Below are the maximum shift of a host atom, outward shift of the neighbours and defect formation energy of 12 point defects in crystals that contain aluminium. All values come from SevenNet-l3i5 calculations run in SevenNet 0.13.0.

| crystal | crystal structure | defect | max. shift of a host atom (Å) | mean outward shift of neighbours (Å) | defect formation energy (eV) |
|---|---|---|---|---|---|
| GaAlSb2 | P3m1 | Sb vacancy (site 2 of 6), cell of 35 atoms | 1.2 | -0.655 | 2.32 |
| AlAs | zinc blende | As vacancy, cell of 53 atoms | 0.4 | -0.370 | 3.55 |
| AlGa3Sb2As2 | Pmm2 | Ga vacancy (site 2 of 3), cell of 31 atoms | 0.4 | -0.264 | 1.40 |
| Al3GaO6 | Cm | O vacancy (site 1 of 6), cell of 29 atoms | 0.5 | -0.072 | 5.21 |
| AlGaO3 | C2/m | Al-on-Ga antisite, cell of 30 atoms | 0.1 | -0.061 | -2.91 |
| Al3BAs2P2 | P3m1 | P-on-Al antisite (next to 4 As), cell of 32 atoms | 0.1 | -0.011 | 1.51 |
| ScAl3N4 | Pm-3m | N vacancy (next to 4 Al and 2 Sc), cell of 31 atoms | 0.1 | 0.018 | 4.54 |
| La3Al2GaO9 | P-3m1 | Al vacancy, cell of 44 atoms | 0.3 | 0.101 | 10.77 |
| Al2SiO5 | Pnma | Al vacancy (4-fold site), cell of 31 atoms | 0.2 | 0.104 | 12.54 |
| LuYAl2O6 | Imm2 | Al vacancy, cell of 39 atoms | 0.3 | 0.116 | 11.54 |
| GaAlN2 | R-3m | Al vacancy, cell of 31 atoms | 0.1 | 0.126 | 6.54 |
| AlGa3O6 | Cm | Al vacancy, cell of 39 atoms | 0.5 | 0.275 | 12.02 |

For outward shift of the neighbours, the range runs from -0.655 Å for the Sb vacancy in GaAlSb2 up to 0.275 Å for the Al vacancy in AlGa3O6. With some exceptions, the crystals whose outward shift of the neighbours is larger also show a higher defect formation energy. The trend does not hold for the Al-on-Ga antisite in AlGaO3 and the Sb vacancy in GaAlSb2. Although the Al-on-Ga antisite in AlGaO3 has the larger outward shift of the neighbours (-0.061 Å against -0.655 Å), its defect formation energy is lower: -2.91 eV against 2.32 eV. Averaged over the 6 crystals that contain oxygen, the outward shift of the neighbours is 0.077 Å, compared with -0.193 Å for all others. Each defect is neutral, and its energy is for atoms exchanged with the pure elements.